Calculated electron affinity and minimum direct gap for films that contain tin

The electron affinity and minimum direct gap of 6 films that contain tin were calculated with PBE, using SIESTA, and are collected in the table. The crystal structures had been relaxed beforehand with r2SCAN.

| crystal | crystal structure | film | electron affinity (eV) | minimum direct gap (eV) |
|---|---|---|---|---|
| SiSn(010) | Imm2 | 3.7 Å, H-capped | 3.20 | 1.764 |
| HfSnO4(010) | P2_1/c | 7.2 Å | 5.20 | 2.359 |
| Si3Sn(11-20) | P3m1 | 8.0 Å, H-capped | 3.16 | 1.974 |
| BaSnS2(010) | P2_1/c | 6.2 Å | 1.53 | 2.158 |
| Cs2SnI6(111) | Fm-3m | 20.0 Å | 5.07 | 0.293 |
| SnPbSe2(11-20) | R-3m | 8.7 Å | 3.48 | 1.021 |

HfSnO4(010) has the largest electron affinity in the table (5.20 eV), and BaSnS2(010) the smallest electron affinity (1.53 eV). The table reveals no consistent connection between electron affinity and minimum direct gap.